For this exercise we calculated the formation energy and density of 13 crystals that contain selenium with PBEsol, using the unnamed plane-wave code, and collected the results in the table. Unlike the other values, the mean atomic mass needs no calculation beyond the formula.

| crystal | structure | formation energy (eV/atom) | density (g/cm³) | mean atomic mass (u) |
|---|---|---|---|---|
| Hg4Sn2Te3Se3 | Cm | -0.203 | 8.856 | 138.29 |
| HfSe2 | P2_1/c | -1.213 | 8.335 | 112.14 |
| Mg3Hg3Te4Se2 | P3m1 | -0.569 | 5.893 | 111.92 |
| ZnCd4Te4Se | I-4m2 | -0.409 | 5.800 | 110.44 |
| HfTa3Se5O3 | Pmm2 | -1.430 | 8.367 | 97.02 |
| GaGeBiSe4 | I-4m2 | -0.212 | 6.368 | 95.32 |
| Cd6TeSe3S2 | P2 | -0.464 | 6.183 | 91.92 |
| Li2In4Bi2SeS3 | C2 | -0.506 | 5.396 | 88.86 |
| Zn2TeSe | Cm | -0.519 | 5.597 | 84.33 |
| RbYSeO | Pmm2 | -1.970 | 3.795 | 67.34 |
| Cu2HgSiSeS3 | Cm | -0.403 | 5.642 | 66.36 |
| Zn2SeS | C2/m | -0.476 | 5.879 | 60.45 |
| CuPSe | Pnma | -0.141 | 5.073 | 57.83 |

Knowing the formation energy of a crystal here tells us little about its mean atomic mass.